Computed density of states near the Fermi level and Fermi velocity for crystals of space group P-6m2

The density of states near the Fermi level and Fermi velocity reported here for 6 crystals of space group P-6m2 are calculated values. They were obtained with SIESTA, using BLYP. All calculations were performed on structures previously relaxed with PBEsol. The mean atomic mass is not a calculated quantity. It follows directly from the chemical formula.

```json
[
  {"crystal": "Al2CuAg", "DOS within 0.2 eV of the Fermi level (states/eV per atom)": 0.25, "mean Fermi velocity (×10⁵ m/s)": 8.67, "mean atomic mass (u)": 56.3},
  {"crystal": "ZrTiN2", "DOS within 0.2 eV of the Fermi level (states/eV per atom)": 0.28, "mean Fermi velocity (×10⁵ m/s)": 4.16, "mean atomic mass (u)": 41.8},
  {"crystal": "TaNbC2", "DOS within 0.2 eV of the Fermi level (states/eV per atom)": 0.42, "mean Fermi velocity (×10⁵ m/s)": 6.30, "mean atomic mass (u)": 74.5},
  {"crystal": "ZrMoN2", "DOS within 0.2 eV of the Fermi level (states/eV per atom)": 0.54, "mean Fermi velocity (×10⁵ m/s)": 2.56, "mean atomic mass (u)": 53.8},
  {"crystal": "HfMoN2", "DOS within 0.2 eV of the Fermi level (states/eV per atom)": 0.63, "mean Fermi velocity (×10⁵ m/s)": 2.75, "mean atomic mass (u)": 75.6},
  {"crystal": "Co2AsI", "DOS within 0.2 eV of the Fermi level (states/eV per atom)": 0.82, "mean Fermi velocity (×10⁵ m/s)": 2.86, "mean atomic mass (u)": 79.9}
]
```

The Fermi velocity is highest for Al2CuAg (8.67 ×10⁵ m/s) and lowest for ZrMoN2 (2.56 ×10⁵ m/s). Where the density of states near the Fermi level is higher, the Fermi velocity is mostly lower.

This trend is not followed by Co2AsI and ZrMoN2. For Co2AsI, the density of states near the Fermi level is 0.82 states/eV per atom and the Fermi velocity is 2.86 ×10⁵ m/s, while for ZrMoN2 they are 0.54 states/eV per atom and 2.56 ×10⁵ m/s. Thus the density of states near the Fermi level of Co2AsI is higher, but its Fermi velocity is higher. The 3 crystals that contain nitrogen have a mean Fermi velocity of 3.16 ×10⁵ m/s, whereas the mean for the remaining crystals is 5.94 ×10⁵ m/s.